# Calculated Poisson's ratio, maximum zone-centre phonon frequency without LO shift and transverse speed of sound for crystals that contain indium

Here are 17 crystals that contain indium. For each one the table gives the Poisson's ratio, maximum zone-centre phonon frequency without LO shift and transverse speed of sound. These are calculated values, from PBEsol runs in VASP 6.6.1.

```json
[
  {"crystal": "In2Cd (C2/m)", "Poisson's ratio": 0.4539, "max. phonon at Γ, no LO shift (cm⁻¹)": 110.71, "transverse speed of sound (km/s)": 0.724},
  {"crystal": "InAuSb2 (P-4m2)", "Poisson's ratio": 0.4420, "max. phonon at Γ, no LO shift (cm⁻¹)": 165.49, "transverse speed of sound (km/s)": 0.928},
  {"crystal": "In4Sb3N (P-43m)", "Poisson's ratio": 0.4247, "max. phonon at Γ, no LO shift (cm⁻¹)": 395.79, "transverse speed of sound (km/s)": 1.185},
  {"crystal": "KSrIn3P4 (P-43m)", "Poisson's ratio": 0.4057, "max. phonon at Γ, no LO shift (cm⁻¹)": 377.56, "transverse speed of sound (km/s)": 1.518},
  {"crystal": "SrLiIn3P4 (P-43m)", "Poisson's ratio": 0.3824, "max. phonon at Γ, no LO shift (cm⁻¹)": 402.54, "transverse speed of sound (km/s)": 1.826},
  {"crystal": "InAgS2 (I-42d)", "Poisson's ratio": 0.3812, "max. phonon at Γ, no LO shift (cm⁻¹)": 311.55, "transverse speed of sound (km/s)": 1.805},
  {"crystal": "Sc2AlInN4 (P-4m2)", "Poisson's ratio": 0.3587, "max. phonon at Γ, no LO shift (cm⁻¹)": 669.53, "transverse speed of sound (km/s)": 3.294},
  {"crystal": "YGaIn2N4 (Pm)", "Poisson's ratio": 0.3440, "max. phonon at Γ, no LO shift (cm⁻¹)": 630.41, "transverse speed of sound (km/s)": 2.766},
  {"crystal": "InTlI2 (P4/mmm)", "Poisson's ratio": 0.3212, "max. phonon at Γ, no LO shift (cm⁻¹)": 82.73, "transverse speed of sound (km/s)": 1.176},
  {"crystal": "GaIn2N3 (I-4m2)", "Poisson's ratio": 0.3098, "max. phonon at Γ, no LO shift (cm⁻¹)": 606.93, "transverse speed of sound (km/s)": 3.105},
  {"crystal": "AlIn2P3 (P3m1)", "Poisson's ratio": 0.2881, "max. phonon at Γ, no LO shift (cm⁻¹)": 425.63, "transverse speed of sound (km/s)": 2.958},
  {"crystal": "Al5InP6 (P3m1)", "Poisson's ratio": 0.2852, "max. phonon at Γ, no LO shift (cm⁻¹)": 467.97, "transverse speed of sound (km/s)": 3.826},
  {"crystal": "GaInBP3 (P3m1)", "Poisson's ratio": 0.2722, "max. phonon at Γ, no LO shift (cm⁻¹)": 719.22, "transverse speed of sound (km/s)": 3.325},
  {"crystal": "Ga4In3As7 (R3m)", "Poisson's ratio": 0.2716, "max. phonon at Γ, no LO shift (cm⁻¹)": 262.38, "transverse speed of sound (km/s)": 2.467},
  {"crystal": "Cr6InSi (Pm-3)", "Poisson's ratio": 0.2699, "max. phonon at Γ, no LO shift (cm⁻¹)": 382.38, "transverse speed of sound (km/s)": 3.893},
  {"crystal": "YAlIn2N4 (Cmmm)", "Poisson's ratio": 0.2693, "max. phonon at Γ, no LO shift (cm⁻¹)": 597.20, "transverse speed of sound (km/s)": 3.830},
  {"crystal": "In2TeS (Pmn2_1)", "Poisson's ratio": 0.2498, "max. phonon at Γ, no LO shift (cm⁻¹)": 290.90, "transverse speed of sound (km/s)": 1.736}
]
```

Compare the maximum zone-centre phonon frequency without LO shift with the transverse speed of sound. In most cases the crystal whose maximum zone-centre phonon frequency without LO shift is higher also has the higher transverse speed of sound. Compare YGaIn2N4 and Cr6InSi. YGaIn2N4 has the higher maximum zone-centre phonon frequency without LO shift, 630.41 cm⁻¹ against 382.38 cm⁻¹. But its transverse speed of sound, 2.766 km/s, is lower than the 3.893 km/s of Cr6InSi.

The same happens with In4Sb3N and Ga4In3As7. Of the two, In4Sb3N has the higher maximum zone-centre phonon frequency without LO shift: 395.79 cm⁻¹ as against 262.38 cm⁻¹. But the transverse speed of sound of In4Sb3N is lower than that of Ga4In3As7, at 1.185 km/s as against 2.467 km/s. With 377.56 cm⁻¹ and 382.38 cm⁻¹, KSrIn3P4 and Cr6InSi are nearly level in maximum zone-centre phonon frequency without LO shift. In transverse speed of sound they differ clearly: 1.518 km/s against 3.893 km/s.